# Calculated density and mean nearest-neighbour distance of crystals of space group P-6m2 that contain antimony

We calculate the density and mean nearest-neighbour distance of 7 crystals of space group P-6m2 that contain antimony with optB88-vdW in SIESTA, and the table below gives the results. The formula alone gives the mean atomic mass, so this column is not a calculated result.

| crystal | density (g/cm³) | mean nearest-neighbour distance (Å) | mean atomic mass (u) |
|---|---|---|---|
| Mg14CdSb | 2.64 | 3.132 | 35.90 |
| InAg9Sb2 | 9.07 | 2.942 | 110.76 |
| Mg14AlSb | 2.26 | 3.110 | 30.56 |
| Mg14AgSb | 2.67 | 3.103 | 35.62 |
| TaBi2SbF2 | 10.06 | 2.827 | 126.44 |
| TaBi2SbCl2 | 8.65 | 3.007 | 131.93 |
| Mg14ZnSb | 2.47 | 3.091 | 32.96 |

Sorting the rows by density shows that the mean nearest-neighbour distance mostly drops along the way, so a higher density tends to mean a smaller mean nearest-neighbour distance. Mg14CdSb and Mg14AlSb go against this tendency. The density of Mg14CdSb is higher (2.64 g/cm³ against 2.26 g/cm³), yet its mean nearest-neighbour distance is larger (3.132 Å against 3.110 Å). The mean nearest-neighbour distance is largest for Mg14CdSb, at 3.132 Å, and smallest for TaBi2SbF2, at 2.827 Å.